**Worked example: outward shift of the neighbours and maximum shift of a host atom for point defects in crystals that contain gallium**

The outward shift of the neighbours and maximum shift of a host atom of 10 point defects in crystals that contain gallium are given below. These values come from calculations with MACE-MPA-0+D3(BJ) in MACE.

```
crystal      crystal structure                                                       defect  mean outward shift of neighbours (Å)  max. shift of a host atom (Å)
Ga2TeSe                  P-3m1  Se-on-Ga antisite (next to 1 Ga and 3 Te), cell of 32 atoms                                 0.240                           1.21
GaIn3P4                     Cm                          In-on-Ga antisite, cell of 32 atoms                                 0.140                           0.14
Ga2BAs3                   Imm2          As vacancy (next to 2 B and 2 Ga), cell of 29 atoms                                 0.094                           0.65
GaSe                     P-6m2            Ga-on-Se antisite (site 1 of 2), cell of 32 atoms                                 0.003                           0.04
Al3Ga2As2P3                R3m   Al-on-Ga antisite (next to 3 As and 1 P), cell of 30 atoms                                -0.009                           0.02
AlGaO3                     R32                    O vacancy (site 2 of 2), cell of 39 atoms                                -0.106                           0.37
Ga3InN4                   P3m1                    N vacancy (site 1 of 4), cell of 31 atoms                                -0.119                           0.19
Ga5SbAs4                   R3m                   Ga vacancy (site 1 of 5), cell of 29 atoms                                -0.258                           0.39
AlGa2As3                 I-4m2                                 Ga vacancy, cell of 29 atoms                                -0.288                           0.29
Al3Ga5Se6S2               P3m1                   Al vacancy (site 2 of 3), cell of 47 atoms                                -0.631                           1.33
```

The largest outward shift of the neighbours in the table belongs to the Se-on-Ga antisite in Ga2TeSe, at 0.240 Å. The smallest belongs to the Al vacancy in Al3Ga5Se6S2, at -0.631 Å. Does the maximum shift of a host atom follow the outward shift of the neighbours? For these crystals, no clear pattern emerges.